A table of density, band gap and volume per atom for crystals that contain oxygen

Here we look at 7 crystals that contain oxygen. For each one, the density, band gap and volume per atom were calculated with AM05, using SIESTA.

| crystal | structure | density (g/cm³) | band gap (eV) | volume per atom (Å³) |
|---|---|---|---|---|
| LiMoO2 | R-3m | 6.3 | 0.00 | 8.890 |
| BaSrRu2O6 | Imm2 | 7.0 | 0.00 | 12.407 |
| CdO | wurtzite | 6.5 | 0.00 | 16.377 |
| LiBiO3 | R-3c | 7.0 | 0.33 | 12.582 |
| TiPbSO2 | P4mm | 6.4 | 0.98 | 16.665 |
| NaLiNb2O6 | R3 | 4.5 | 2.99 | 11.496 |
| YCuO2 | R-3m | 5.0 | 2.70 | 15.239 |

Broadly speaking, where the band gap is larger, the density is lower. Not every pair follows this. The density of LiBiO3 (7.0 g/cm³) is higher than that of LiMoO2 (6.3 g/cm³), even though LiBiO3 has a larger band gap, 0.33 eV against 0.00 eV.

Calculations of this kind do not tell us whether all of these crystals can actually be made, and some exist only on paper.